### Computed density of states near the Fermi level and work function for a set of films with (10-10) faces that contain zirconium

Listed in the table are the density of states near the Fermi level and work function of 8 films with (10-10) faces that contain zirconium, computed with PBE using the GPAW 26.7.0 code. Before these calculations, the structures had been relaxed with another method, PBEsol.

\begin{tabular}{lrrrr}
\hline
crystal & crystal structure & film & DOS within 0.2 eV of the Fermi level (states/eV per atom) & work function (eV) \\
\hline
Zr3PN2(10-10) & – & 8 Å, P at the surface & 0.458 & 4.8 \\
Zr4AsN3(10-10) & – & 11 Å, As at the surface & 0.490 & 4.8 \\
Zr3AsN2(10-10) & – & 8 Å, As at the surface & 0.475 & 4.8 \\
Zr3CN2(10-10) & – & 8 Å, C at the surface & 0.391 & 4.6 \\
Zr3Ta(10-10) & – & 11 Å, Ta at the surface & 1.544 & 4.1 \\
ZrN(10-10) & – & 8 Å, N at the surface & 0.370 & 3.9 \\
Zr(10-10) & hcp & 11.0 Å & 1.362 & 3.8 \\
ZrTa2N3(10-10) & – & 8 Å, Zr at the surface & 0.395 & 3.4 \\
\hline
\end{tabular}

Zr3Ta(10-10) stands out with the highest density of states near the Fermi level in the table (1.544 states/eV per atom), while the lowest density of states near the Fermi level belongs to ZrN(10-10) (0.370 states/eV per atom). In this table the density of states near the Fermi level and the work function show no clear relation to each other. Although the density of states near the Fermi level is almost equal for Zr3CN2(10-10) (0.391 states/eV per atom) and ZrTa2N3(10-10) (0.395 states/eV per atom), their work function differs clearly, 4.6 eV against 3.4 eV.